Using r2SCAN in the unnamed plane-wave code, we calculated the degree of spin polarisation near the Fermi level, density of states near the Fermi level and net spin moment per atom of 13 crystals that contain iron, and the results are collected in the table below. The crystal structures had already been relaxed with PBEsol before these calculations were made. The mean atomic mass is given by the formula of each crystal, not by the calculations.

```json
[
  {"crystal": "FeSn", "structure": "P6/mmm", "degree of spin polarisation (%)": 2, "DOS within 0.2 eV of the Fermi level (states/eV per atom)": 0.494, "mean atomic mass (u)": 87.3, "net moment per atom (μB)": 1.129},
  {"crystal": "FeNi3Ir3Ge", "structure": "P4mm", "degree of spin polarisation (%)": 3, "DOS within 0.2 eV of the Fermi level (states/eV per atom)": 0.762, "mean atomic mass (u)": 110.2, "net moment per atom (μB)": 0.628},
  {"crystal": "EuFe2As2", "structure": "I4/mmm", "degree of spin polarisation (%)": 4, "DOS within 0.2 eV of the Fermi level (states/eV per atom)": 0.867, "mean atomic mass (u)": 82.7, "net moment per atom (μB)": 2.160},
  {"crystal": "FeHgPb2O4", "structure": "P4/mmm", "degree of spin polarisation (%)": 12, "DOS within 0.2 eV of the Fermi level (states/eV per atom)": 0.108, "mean atomic mass (u)": 91.9, "net moment per atom (μB)": 0.442},
  {"crystal": "FeNi3B4", "structure": "Amm2", "degree of spin polarisation (%)": 17, "DOS within 0.2 eV of the Fermi level (states/eV per atom)": 0.329, "mean atomic mass (u)": 34.4, "net moment per atom (μB)": 0.180},
  {"crystal": "Fe2B", "structure": "I4/mcm", "degree of spin polarisation (%)": 36, "DOS within 0.2 eV of the Fermi level (states/eV per atom)": 0.484, "mean atomic mass (u)": 40.8, "net moment per atom (μB)": 1.476},
  {"crystal": "FePb", "structure": "P2_13", "degree of spin polarisation (%)": 43, "DOS within 0.2 eV of the Fermi level (states/eV per atom)": 0.638, "mean atomic mass (u)": 131.5, "net moment per atom (μB)": 1.287},
  {"crystal": "Sr3Fe2O5", "structure": "Immm", "degree of spin polarisation (%)": 44, "DOS within 0.2 eV of the Fermi level (states/eV per atom)": 0.248, "mean atomic mass (u)": 45.5, "net moment per atom (μB)": 0.674},
  {"crystal": "Mn2Fe2Co", "structure": "C2/m", "degree of spin polarisation (%)": 49, "DOS within 0.2 eV of the Fermi level (states/eV per atom)": 0.855, "mean atomic mass (u)": 56.1, "net moment per atom (μB)": 1.958},
  {"crystal": "FeGe", "structure": "P2_13", "degree of spin polarisation (%)": 51, "DOS within 0.2 eV of the Fermi level (states/eV per atom)": 0.744, "mean atomic mass (u)": 64.2, "net moment per atom (μB)": 0.748},
  {"crystal": "Fe4Pt", "structure": "I4/mmm", "degree of spin polarisation (%)": 63, "DOS within 0.2 eV of the Fermi level (states/eV per atom)": 0.658, "mean atomic mass (u)": 83.7, "net moment per atom (μB)": 2.364},
  {"crystal": "Fe3CoNiPd", "structure": "Cm", "degree of spin polarisation (%)": 66, "DOS within 0.2 eV of the Fermi level (states/eV per atom)": 0.751, "mean atomic mass (u)": 65.3, "net moment per atom (μB)": 1.872},
  {"crystal": "FeCo2", "structure": "P-6m2", "degree of spin polarisation (%)": 74, "DOS within 0.2 eV of the Fermi level (states/eV per atom)": 0.991, "mean atomic mass (u)": 57.9, "net moment per atom (μB)": 2.005}
]
```

Fe4Pt has the largest net spin moment per atom in the table, 2.364 μB, and FeNi3B4 the smallest net spin moment per atom, 0.180 μB. As a loose trend, the density of states near the Fermi level is higher in those crystals whose net spin moment per atom is larger. The trend is not without exceptions. The net spin moment per atom of Fe2B is larger than that of FeNi3Ir3Ge, 1.476 μB compared with 0.628 μB, but the density of states near the Fermi level of Fe2B is lower: 0.484 states/eV per atom against 0.762 states/eV per atom. The 3 crystals that contain cobalt have a mean net spin moment per atom of 1.945 μB, against 1.109 μB for the rest.